**Calculated substitution energy and distance to the site's neighbours for point defects in crystals that contain germanium**

The values of substitution energy and distance to the site's neighbours shown here for 9 point defects in crystals that contain germanium were obtained from calculations with PBE+D3(BJ), run in CP2K 2026.2.

| crystal | crystal structure | defect | substitution energy (eV) | mean distance to neighbours (Å) |
|---|---|---|---|---|
| SiGeSn | P3m1 | In-doped, cell of 24 atoms | 0.7 | 2.708 |
| Ge3Sn | P3m1 | P-doped, cell of 36 atoms | 0.1 | 2.559 |
| Si3Ge2C | I-4m2 | P-doped, cell of 30 atoms | -2.1 | 2.423 |
| Ge3C | P3m1 | Bi-doped, cell of 32 atoms | 1.8 | 2.747 |
| SnGeSiC | R3m | Bi-doped, cell of 28 atoms | 1.5 | 2.480 |
| Ge | diamond | As-doped, cell of 32 atoms | 0.6 | 2.525 |
| Ge5Sn3 | P3m1 | Tl-doped, cell of 32 atoms | 0.9 | 2.666 |
| Ge3N4 | I-43d | O-doped, cell of 28 atoms | -0.5 | 1.953 |
| SiGe | P3m1 | Sn-doped, cell of 36 atoms | 0.5 | 2.554 |

Of all the entries, Bi-doped Ge3C reaches the largest distance to the site's neighbours and O-doped Ge3N4 the smallest, with 2.747 Å and 1.953 Å respectively. There is a general tendency for a higher substitution energy to go with a larger distance to the site's neighbours. The comparison of Bi-doped SnGeSiC with P-doped Ge3Sn runs against the tendency: the substitution energy of Bi-doped SnGeSiC is higher (1.5 eV against 0.1 eV), whereas its distance to the site's neighbours is smaller (2.480 Å against 2.559 Å).